Listed here are 7 lithium interstitials with their defect formation energy and maximum gap near the Fermi level. I obtained every value from r2SCAN calculations run in VASP 6.6.1.

| crystal | crystal structure | defect | defect formation energy (eV) | max. gap near the Fermi level (eV) |
|---|---|---|---|---|
| SnS2 | Fd-3m | Li interstitial, cell of 25 atoms | −1.782 | 1.185 |
| LiAsSe2 | C2/m | Li interstitial, cell of 33 atoms | −1.309 | 0.393 |
| AlP | zinc blende | Li interstitial, cell of 55 atoms | 0.336 | 1.883 |
| SrMg2N2 | P4mm | Li interstitial, cell of 31 atoms | 1.212 | 1.421 |
| Si5GeN8 | Pm | Li interstitial, cell of 29 atoms | 2.263 | 4.497 |
| Sc3InN4 | Pmmm | Li interstitial, cell of 33 atoms | 2.735 | 1.239 |
| Si3GeO8 | Cmmm | Li interstitial, cell of 25 atoms | 3.084 | 4.683 |

On the whole, the maximum gap near the Fermi level rises with the defect formation energy, though not for every pair. The tendency does not hold for the Li interstitial in Sc3InN4 and the Li interstitial in AlP. Although the Li interstitial in Sc3InN4 has the higher defect formation energy, 2.735 eV compared with 0.336 eV, its maximum gap near the Fermi level of 1.239 eV is smaller than the 1.883 eV of the Li interstitial in AlP. I find a mean defect formation energy of 2.070 eV for the 3 crystals that contain nitrogen and of 0.082 eV for the remainder. At the top end of defect formation energy is the Li interstitial in Si3GeO8 with 3.084 eV. At the bottom end is the Li interstitial in SnS2 with −1.782 eV.

I treat the defects as neutral and give their energies for atoms exchanged with the pure elements.